We report the formation energy and net spin moment per atom of 16 crystals of space group Cmmm, calculated at the PBEsol level with GPAW. The mean atomic mass is not a calculated result but follows from the formula.

| crystal | mean atomic mass (u) | formation energy (eV/atom) | net moment per atom (μB) |
|---|---|---|---|
| CaCoF4 | 29.17 | −2.71 | 0.5 |
| Fe4Co5Pd | 62.45 | 0.07 | 1.9 |
| MnMoO4 | 35.81 | −1.86 | 0.4 |
| HfTi2NbO8 | 41.26 | −3.06 | 0.1 |
| TaMn | 117.94 | 0.05 | 0.2 |
| Co3Si2Ge | 50.93 | −0.35 | 0.3 |
| Fe4Co5Pt | 71.31 | 0.07 | 1.9 |
| Fe9NiSn2 | 66.56 | 0.07 | 1.8 |
| Fe4Co5Ni | 57.67 | 0.03 | 2.0 |
| Ti3VO8 | 26.88 | −2.88 | 0.1 |
| NaMnCl4 | 36.62 | −1.22 | 0.7 |
| AlGaFe4B4 | 36.33 | −0.36 | 0.5 |
| VSnS4 | 49.65 | −0.49 | 0.2 |
| MnCo | 56.94 | 0.15 | 1.6 |
| MnFe3 | 55.62 | 0.04 | 1.8 |
| MoTeO4 | 47.92 | −1.31 | 0.3 |

A mean net spin moment per atom of 1.6 μB is found for the 6 crystals that contain iron. The remaining crystals average 0.4 μB. A larger net spin moment per atom mostly goes with a higher formation energy, though not in every case. An exception is NaMnCl4, whose net spin moment per atom of 0.7 μB exceeds that of TaMn (0.2 μB), yet whose formation energy (−1.22 eV/atom) is lower than that of TaMn (0.05 eV/atom).